Computed effective electron mass and minimum direct gap across crystals of space group P2_1/c

We ran r2SCAN calculations in VASP 6.6.1 for 13 crystals of space group P2_1/c, and the table shows the resulting effective electron mass and minimum direct gap.

```
crystal    electron mass (mₑ)  minimum direct gap (eV)
ScOF                     2.59                    5.153
K2TeCl6                  1.08                    3.166
IrP2                     0.81                    1.673
K2SnCl6                  0.78                    3.400
K2SnI6                   0.69                    1.188
K2SnBr6                  0.66                    2.218
LiBO2                    0.63                    6.354
Na3YF6                   0.59                    7.603
Ba2Bi2O5                 0.59                    2.389
Na3LuF6                  0.56                    6.437
K6Si2O7                  0.49                    4.257
Ca4GeN4                  0.38                    1.829
HfZn2SiO6                0.36                    4.085
```

The effective electron mass does not follow the minimum direct gap in any obvious pattern within this set. In the series K2SnCl6 3.400 eV, K2SnBr6 2.218 eV, K2SnI6 1.188 eV, only one element changes, moving down its group, and the minimum direct gap falls at each step. Averaged over the 3 crystals that contain fluorine, the minimum direct gap is 6.398 eV. For the remaining crystals it is 3.056 eV.